Calculated volume per atom, density of states near the Fermi level and formation energy for crystals that contain tantalum

This table covers 6 crystals that contain tantalum. Its columns hold the volume per atom, density of states near the Fermi level and formation energy, which we obtain from PBEsol calculations in the unnamed plane-wave code. The formula fixes the mean atomic mass, so no calculation enters it.

| crystal | volume per atom (Å³) | DOS within 0.2 eV of the Fermi level (states/eV per atom) | mean atomic mass (u) | formation energy (eV/atom) |
|---|---|---|---|---|
| Ta2VRu2N5 (P-6m2) | 10.00 | 0.63 | 68.50 | -0.464 |
| TaCo6W (P-6m2) | 11.33 | 0.94 | 89.80 | -0.210 |
| TaCoCu (Imma) | 12.69 | 1.20 | 101.14 | -0.052 |
| TaSi3Ge2C2 (P3m1) | 15.53 | 0.43 | 54.31 | 0.334 |
| Mg2TaPt3 (P4/mmm) | 15.56 | 0.41 | 135.80 | -0.763 |
| TaWMo (Fmm2) | 16.11 | 0.47 | 153.58 | -0.081 |

The volume per atom ranges from 10.00 Å³ for Ta2VRu2N5 to 16.11 Å³ for TaWMo. The volume per atom and the mean atomic mass mostly go up together in this table. Compare TaSi3Ge2C2 and TaCo6W. The volume per atom of TaSi3Ge2C2 is larger, 15.53 Å³ against 11.33 Å³, but its mean atomic mass is lower: 54.31 u against 89.80 u. Compare TaSi3Ge2C2 and Mg2TaPt3. Their volume per atom nearly matches (15.53 Å³, 15.56 Å³), while the mean atomic mass clearly differs (54.31 u, 135.80 u).